**Crystals of space group P3m1 that contain sulfur: calculated densities of states near the Fermi level**

Below are densities of states near the Fermi level of 13 crystals of space group P3m1 that contain sulfur. They come from r2SCAN calculations run in VASP 6.6.1. The geometries used here were relaxed with PBE+D3(BJ) first. The mean atomic mass column is derived from the formula alone.

| crystal | DOS within 0.2 eV of the Fermi level (states/eV per atom) | mean atomic mass (u) |
|---|---|---|
| Re2SeS3 | 0.75 | 91.26 |
| ReWSeS3 | 0.35 | 90.87 |
| TaWSeS3 | 0.39 | 89.99 |
| TaSnSe2S2 | 0.46 | 86.95 |
| TiPtSe3S | 0.26 | 85.32 |
| TaSn2Se3S3 | 0.23 | 83.50 |
| TaMoSe2S2 | 0.41 | 83.16 |
| NbWSeS3 | 0.43 | 75.32 |
| ZrV2Se5S | 0.40 | 68.89 |
| Nb2TeS3 | 0.91 | 68.27 |
| HfTaVS6 | 0.32 | 66.97 |
| Nb2SeS3 | 0.85 | 60.16 |
| TiSeS | 0.18 | 52.97 |

The highest density of states near the Fermi level belongs to Nb2TeS3. The lowest belongs to TiSeS. No clear pattern links the mean atomic mass to the density of states near the Fermi level in this set.

A similar mean atomic mass does not mean a similar density of states near the Fermi level. Re2SeS3 and ReWSeS3 have 91.26 u and 90.87 u, but 0.75 states/eV per atom and 0.35 states/eV per atom. The mean density of states near the Fermi level is 0.73 states/eV per atom among the 3 crystals that contain niobium. It is 0.38 states/eV per atom among the others.